This table holds calculated ionisation energy, electron affinity, band gap and mean nearest-neighbour distance for 10 films with (010) faces. I ran the calculations in VASP at the PBEsol level.

| crystal | crystal structure | film | ionisation energy (eV) | electron affinity (eV) | band gap (eV) | mean nearest-neighbour distance (Å) |
|---|---|---|---|---|---|---|
| Ga3AsP2(010) | Imm2 | 17.5 Å | 5.1 | 4.3 | 0.79 | 2.360 |
| Li4SiGeO6(010) | Cm | 9.5 Å | 6.0 | 1.9 | 4.14 | 1.745 |
| BaSn2PbS4(010) | C2/m | 10.5 Å | 3.9 | 3.1 | 0.81 | 2.692 |
| Al2InP3(010) | Imm2 | 17.8 Å | 5.5 | 4.6 | 0.93 | 2.381 |
| Hg2SeS(010) | Cm | 4.3 Å | 5.5 | 4.1 | 1.46 | 2.478 |
| TiSiO4(010) | Cmmm | 9.5 Å | 7.4 | 6.8 | 0.56 | 1.821 |
| Al2GaAsP2(010) | Imm2 | 11.7 Å | 5.3 | 4.4 | 0.96 | 2.363 |
| Al2GaSb3(010) | Imm2 | 13.1 Å | 4.7 | 4.2 | 0.52 | 2.659 |
| AlGa3As2P2(010) | Cm | 5.9 Å | 5.3 | 5.0 | 0.24 | 2.370 |
| Na2Zn2S3(010) | P2_1/c | 7.1 Å | 4.8 | 2.4 | 2.40 | 2.376 |

- Crystals with a larger electron affinity mostly have a smaller band gap.
- I note Al2InP3(010) and Al2GaSb3(010) as one departure from the rule. The electron affinity of Al2InP3(010) (4.6 eV) is larger than that of Al2GaSb3(010) (4.2 eV), and still its band gap, 0.93 eV, is larger than 0.52 eV.
- Al2GaAsP2(010) and BaSn2PbS4(010) also go against the tendency: Al2GaAsP2(010) has the larger electron affinity (4.4 eV against 3.1 eV), yet its band gap is larger than that of BaSn2PbS4(010) (0.96 eV against 0.81 eV).
- For the crystals that contain gallium, 4 in all, the band gap averages 0.63 eV, while the others average 1.72 eV.
- The band gap of Li4SiGeO6(010), 4.14 eV, is the largest in the table, and that of AlGa3As2P2(010), 0.24 eV, is the smallest.